We calculated the minimum direct gap, ionisation energy and electron affinity of 7 films that contain indium with HSE06@PBE in GPAW, and the table summarizes the results. All structures used here were first relaxed with PBE.

| crystal | crystal structure | film | minimum direct gap (eV) | ionisation energy (eV) | electron affinity (eV) |
|---|---|---|---|---|---|
| NbInO4(001) | P2/c | 7.8 Å | 4.275 | 7.81 | 3.54 |
| GaInS3(010) | Cm | 7.7 Å | 2.940 | 7.07 | 4.13 |
| LiInTe2(110) | I-42d | 13.8 Å | 2.313 | 6.07 | 3.76 |
| InAgS2(110) | I-42d | 8.4 Å | 2.131 | 6.64 | 4.51 |
| GaIn2P3(100) | I-4m2 | 6.1 Å | 1.629 | 5.61 | 4.43 |
| Al2InP3(11-20) | P3m1 | 6.0 Å | 1.380 | 6.01 | 4.68 |
| In3SbP2(110) | – | 13 Å, Sb at the surface | 0.902 | 4.59 | 3.69 |

NbInO4(001) has the largest minimum direct gap in the table (4.275 eV), and In3SbP2(110) the smallest (0.902 eV). Crystals with a higher ionisation energy mostly have a larger minimum direct gap as well, though this is a tendency and not a strict rule. The trend does not hold for InAgS2(110) and LiInTe2(110). The ionisation energy is 6.64 eV for InAgS2(110) and 6.07 eV for LiInTe2(110), while the minimum direct gap is 2.131 eV and 2.313 eV respectively, so the minimum direct gap of InAgS2(110) is smaller.